## Table of density of states near the Fermi level, mean nearest-neighbour distance, work function and surface energy for films with (101) faces

The table listed the density of states near the Fermi level, mean nearest-neighbour distance, work function and surface energy of 16 films with (101) faces, calculated with PBEsol in the unnamed plane-wave code.

<table>
<tr><th>crystal</th><th>crystal structure</th><th>film</th><th>DOS within 0.2 eV of the Fermi level (states/eV per atom)</th><th>mean nearest-neighbour distance (Å)</th><th>work function (eV)</th><th>surface energy (J/m²)</th></tr>
<tr><td>TaMoN(101)</td><td>P4/nmm</td><td>5.7 Å</td><td>0.7</td><td>2.09</td><td>4.6</td><td>3.55</td></tr>
<tr><td>V8Pt(101)</td><td>I4/mmm</td><td>8.6 Å</td><td>1.2</td><td>2.44</td><td>3.8</td><td>2.96</td></tr>
<tr><td>Ti2N(101)</td><td>rutile</td><td>7.7 Å</td><td>1.1</td><td>2.01</td><td>3.0</td><td>2.82</td></tr>
<tr><td>Nb8Au(101)</td><td>I4/mmm</td><td>9.5 Å</td><td>1.1</td><td>2.70</td><td>3.7</td><td>2.62</td></tr>
<tr><td>Zr2Ga(101)</td><td>I4/mcm</td><td>8.4 Å</td><td>1.0</td><td>2.77</td><td>3.7</td><td>1.87</td></tr>
<tr><td>WGe2(101)</td><td>I4/mmm</td><td>6.1 Å</td><td>0.6</td><td>2.63</td><td>4.8</td><td>1.84</td></tr>
<tr><td>Nb4Sn3(101)</td><td>I4/mmm</td><td>3.5 Å</td><td>1.0</td><td>2.69</td><td>3.8</td><td>1.83</td></tr>
<tr><td>TiAu4(101)</td><td>I4/m</td><td>10.1 Å</td><td>0.6</td><td>2.73</td><td>5.1</td><td>1.74</td></tr>
<tr><td>Th3Ge2(101)</td><td>P4/mbm</td><td>3.6 Å</td><td>1.5</td><td>2.90</td><td>3.5</td><td>1.68</td></tr>
<tr><td>Sc2Sb(101)</td><td>P4/nmm</td><td>11.0 Å</td><td>1.5</td><td>2.88</td><td>2.8</td><td>1.59</td></tr>
<tr><td>Th2Al(101)</td><td>I4/mcm</td><td>6.7 Å</td><td>1.4</td><td>3.02</td><td>3.3</td><td>1.40</td></tr>
<tr><td>TaSn2(101)</td><td>I4/mcm</td><td>8.6 Å</td><td>0.6</td><td>2.77</td><td>4.4</td><td>1.25</td></tr>
<tr><td>AgAu(101)</td><td>P4/mmm</td><td>7.0 Å</td><td>0.3</td><td>2.85</td><td>4.9</td><td>1.02</td></tr>
<tr><td>CoSn2(101)</td><td>I4/mcm</td><td>6.1 Å</td><td>0.7</td><td>2.57</td><td>4.3</td><td>0.95</td></tr>
<tr><td>Ba2LuCu3O6(101)</td><td>P4/mmm</td><td>3.6 Å</td><td>1.1</td><td>1.99</td><td>4.0</td><td>0.92</td></tr>
<tr><td>Y2BiO2(101)</td><td>I4/mmm</td><td>3.7 Å</td><td>0.3</td><td>2.33</td><td>3.5</td><td>0.91</td></tr>
</table>

The largest work function was calculated for TiAu4(101), at 5.1 eV, and the smallest work function for Sc2Sb(101), at 2.8 eV. The table showed a tendency for crystals of larger work function to have a lower density of states near the Fermi level. An exception was Ba2LuCu3O6(101): its work function of 4.0 eV was larger than the 3.5 eV of Y2BiO2(101), yet its density of states near the Fermi level, 1.1 states/eV per atom, was higher than that of Y2BiO2(101), 0.3 states/eV per atom. Divided into the 3 crystals that contain gold and the remaining ones, the table gave mean values of work function of 4.6 eV and 3.8 eV.